### Films with (001) faces: computed ionisation energy, mean nearest-neighbour distance, electron affinity and minimum direct gap

The following ionisation energy, mean nearest-neighbour distance, electron affinity and minimum direct gap of 19 films with (001) faces were calculated with VASP at the PBEsol level.

| crystal | crystal structure | film | ionisation energy (eV) | mean nearest-neighbour distance (Å) | electron affinity (eV) | minimum direct gap (eV) |
|---|---|---|---|---|---|---|
| NaIO4(001) | I4_1/a | 8.8 Å | 8.24 | 1.90 | 6.1 | 2.129 |
| SiO2(001) | P4_12_12 | 10.6 Å | 8.08 | 1.60 | 4.4 | 3.713 |
| ZnSiO3(001) | C2/m | 11.0 Å | 7.65 | 1.77 | 4.8 | 2.871 |
| CsReO4(001) | I4_1/amd | 7.3 Å | 7.35 | 1.96 | 3.1 | 4.256 |
| LuNbO4(001) | P2/c | 10.4 Å | 7.29 | 1.93 | 3.9 | 3.357 |
| Si5S2O8(001) | – | 9 Å, S at the surface | 7.06 | 1.66 | 4.2 | 2.922 |
| BeO(001) | P4_2/mnm | 12.1 Å | 7.02 | 1.59 | 1.5 | 5.504 |
| TaAlO4(001) | C2/m | 6.2 Å | 6.87 | 1.87 | 2.6 | 4.300 |
| Al2Ga2GeO8(001) | C2/m | 15.2 Å | 6.76 | 1.83 | 5.3 | 1.460 |
| TaInO4(001) | P2/c | 7.8 Å | 6.62 | 1.94 | 4.0 | 2.581 |
| SnO2(001) | Fd-3m | 9.0 Å | 6.39 | 2.08 | 5.2 | 1.166 |
| Na3SbS4(001) | I-43m | 7.1 Å | 6.38 | 2.54 | 4.2 | 2.194 |
| ZrTiO4(001) | C2/m | 21.7 Å | 6.28 | 1.93 | 3.7 | 2.811 |
| TiO2(001) | I4_1/amd | 11.9 Å | 6.20 | 1.93 | 4.8 | 1.784 |
| MgS(001) | – | 10 Å, Mg at the surface | 5.58 | 2.55 | 2.7 | 3.271 |
| BaGeO3(001) | P2_12_12_1 | 12.8 Å | 5.30 | 1.92 | 1.8 | 3.540 |
| MgZnO2(001) | I4_1/amd | 8.5 Å | 4.54 | 2.10 | 3.2 | 2.772 |
| Na2S(001) | Pnma | 12.5 Å | 3.92 | 2.71 | 2.0 | 1.911 |
| BaO(001) | rock salt | 16.8 Å | 3.16 | 2.63 | 1.2 | 2.074 |

The mean nearest-neighbour distance of Na2S(001), 2.71 Å, is the largest mean nearest-neighbour distance listed, while that of BeO(001), 1.59 Å, is the smallest mean nearest-neighbour distance. In general, the mean nearest-neighbour distance is smaller where the ionisation energy is higher. The tendency does not hold for NaIO4(001) and BeO(001). With a higher ionisation energy (8.24 eV against 7.02 eV), NaIO4(001) still has a larger mean nearest-neighbour distance (1.90 Å against 1.59 Å).